## Table of maximum zone-centre phonon frequency without LO shift and band gap for crystals that contain bismuth

For 20 crystals that contain bismuth, the table gives the maximum zone-centre phonon frequency without LO shift and band gap. The values come from calculations with PBE+D3(BJ), carried out in VASP.

```
crystal            max. phonon at Γ, no LO shift (cm⁻¹)  band gap (eV)
CdBi2 (I4/mmm)                                       99           0.00
PdBi2 (I4/mmm)                                      108           0.00
BiI3 (P-31m)                                        137           2.18
BiTeI (P6_3mc)                                      155           1.16
AgBiAsI (R3m)                                       176           0.00
ZnHgBiI (P3m1)                                      179           0.00
BiSbBr6 (R3)                                        180           2.38
LiBiI4 (C2/m)                                       223           1.96
BiCl3 (P-31m)                                       238           3.05
Bi2Sb2Se3S3 (R3m)                                   258           0.32
LiBiBr2Cl2 (Cmmm)                                   263           2.63
SnPbBiP (R3m)                                       342           0.00
BaBiS2F (P4/nmm)                                    361           0.89
SrBiS2F (P4/nmm)                                    371           0.86
TaBiCl8 (P2)                                        394           2.31
BiIO (P4/nmm)                                       428           1.60
YBiTeO2 (I4mm)                                      463           0.92
NbBiC2 (R3m)                                        704           0.33
VBiC2 (R3m)                                         712           0.20
AlBiO3 (P3m1)                                       731           1.21
```

The band gap does not follow the maximum zone-centre phonon frequency without LO shift in any evident way. A mean maximum zone-centre phonon frequency without LO shift of 541 cm⁻¹ holds for the 3 crystals that contain oxygen. The rest have a mean of 288 cm⁻¹.